The table below lists mean nearest-neighbour distance and density of states near the Fermi level for 8 crystals of three elements, calculated with r2SCAN in VASP 6.6.1.

```
crystal           mean nearest-neighbour distance (Å)  DOS within 0.2 eV of the Fermi level (states/eV per atom)
SrSnBi2 (I4/mmm)                               3.4452                                                      0.543
HgRhPb4 (I422)                                 3.0232                                                      0.554
Ni3Sn2Bi2 (Cm)                                 2.6356                                                      0.431
PdPtSe2 (P-3m1)                                2.6300                                                      0.435
Pd3IrSi4 (P4mm)                                2.4390                                                      0.183
NiPtSi4 (R-3m)                                 2.3644                                                      0.307
InAgO (P4/mmm)                                 2.2801                                                      0.150
NbRuO4 (Cmmm)                                  1.9997                                                      0.357
```

Of all entries, HgRhPb4 shows the highest density of states near the Fermi level (0.554 states/eV per atom) and InAgO the lowest (0.150 states/eV per atom). Crystals with a higher density of states near the Fermi level tend to have a larger mean nearest-neighbour distance as well, though not in every case. NbRuO4 and Pd3IrSi4 go against this tendency. NbRuO4 has the higher density of states near the Fermi level (0.357 states/eV per atom against 0.183 states/eV per atom), yet its mean nearest-neighbour distance is smaller (1.9997 Å against 2.4390 Å).